Calculations with LDA in SIESTA supply the band gaps of 10 crystals that contain phosphorus, which the following table sets side by side. Before these calculations, PBEsol relaxes the crystal structures. The mean atomic mass does not come from the calculations. It follows directly from the chemical formula.

```
crystal   structure  band gap (eV)  mean atomic mass (u)
SiP2O7       P6_3/m          6.045                  20.2
GaAlP2        P-4m2          1.434                  39.7
Al5As4P       I-4m2          1.375                  46.6
NaLi5P2        P3m1          0.848                  15.0
GaB2PN2        P3m1          0.728                  25.1
Ga5SbP4       I-4m2          0.715                  59.4
AlB2SbP2      I-4m2          0.203                  38.7
CaMn2AsP       I4mm          0.000                  51.2
CaFe2AsP       I4mm          0.000                  51.5
In2SbP        P-4m2          0.000                  95.6
```

Compare GaB2PN2 and Ga5SbP4: almost equal in band gap (0.728 eV and 0.715 eV), they part ways in mean atomic mass (25.1 u and 59.4 u). Crystals with a larger band gap mostly have a lower mean atomic mass. The trend does not hold for GaAlP2 and NaLi5P2. The band gap of GaAlP2 (1.434 eV) exceeds that of NaLi5P2 (0.848 eV), while the mean atomic mass of GaAlP2 (39.7 u) is higher than the 15.0 u of NaLi5P2.